Work function and density of states near the Fermi level for a set of films with (11-20) faces

In this example we computed the work function and density of states near the Fermi level of 9 films with (11-20) faces. Every calculation used RPBE and was run in VASP 6.6.1. All structures had been relaxed with PBEsol before we ran the calculations described here.

| crystal | crystal structure | film | work function (eV) | DOS within 0.2 eV of the Fermi level (states/eV per atom) |
|---|---|---|---|---|
| ScHfSi(11-20) | P6_3/mmc | 9.3 Å | 3.05 | 1.1 |
| Zr3Hf(11-20) | P-6m2 | 6.4 Å | 3.12 | 1.4 |
| LiIr(11-20) | WC type | 5.3 Å | 3.80 | 0.7 |
| TiTaC2(11-20) | R-3m | 9.3 Å | 3.82 | 0.4 |
| GaInTe2(11-20) | R-3m | 6.3 Å | 4.16 | 0.3 |
| CoCu(11-20) | WC type | 7.4 Å | 4.23 | 1.0 |
| RhRu(11-20) | WC type | 8.1 Å | 4.36 | 1.7 |
| NbCu(11-20) | NiAs type | 8.0 Å | 4.45 | 0.7 |
| ZnCoAsBr(11-20) | R3m | 5.3 Å | 4.62 | 0.8 |

In this set of crystals, the work function told us little about the density of states near the Fermi level. We saw no clear pattern between them. The highest density of states near the Fermi level in the table belonged to RhRu(11-20), with 1.7 states/eV per atom, and the lowest to GaInTe2(11-20), with 0.3 states/eV per atom.